## Crystals that contain oxygen: calculated mean nearest-neighbour distance, density and minimum direct gap

Below are 7 crystals that contain oxygen with their mean nearest-neighbour distance, density and minimum direct gap, as calculated using the unnamed plane-wave code with r2SCAN.

```
crystal       structure  mean nearest-neighbour distance (Å)  density (g/cm³)  minimum direct gap (eV)
Mg5ZnO6            Amm2                               2.0063            3.543                    3.678
Li8S3O            Pm-3m                               2.2510            1.736                    3.555
K4NbSbO6             P3                               2.1682            3.734                    3.364
LiV2HO6              R3                               1.6414            3.960                    2.690
Li2PdO2            Immm                               1.9498            4.909                    2.159
TaIrO4           P2_1/c                               2.0109           11.792                    1.076
LaAg2SbSe2O2       P4mm                               2.5210            7.221                    0.603
```

As a general tendency, a higher density goes with a smaller minimum direct gap in this table. One exception: Mg5ZnO6 has the higher density (3.543 g/cm³ against 1.736 g/cm³ for Li8S3O), yet its minimum direct gap (3.678 eV) is larger than that of Li8S3O (3.555 eV). Mean density: 3.535 g/cm³ for the 3 crystals that contain lithium, 6.572 g/cm³ for all others. At the top of the density range sits TaIrO4 with 11.792 g/cm³. At the bottom is Li8S3O with 1.736 g/cm³.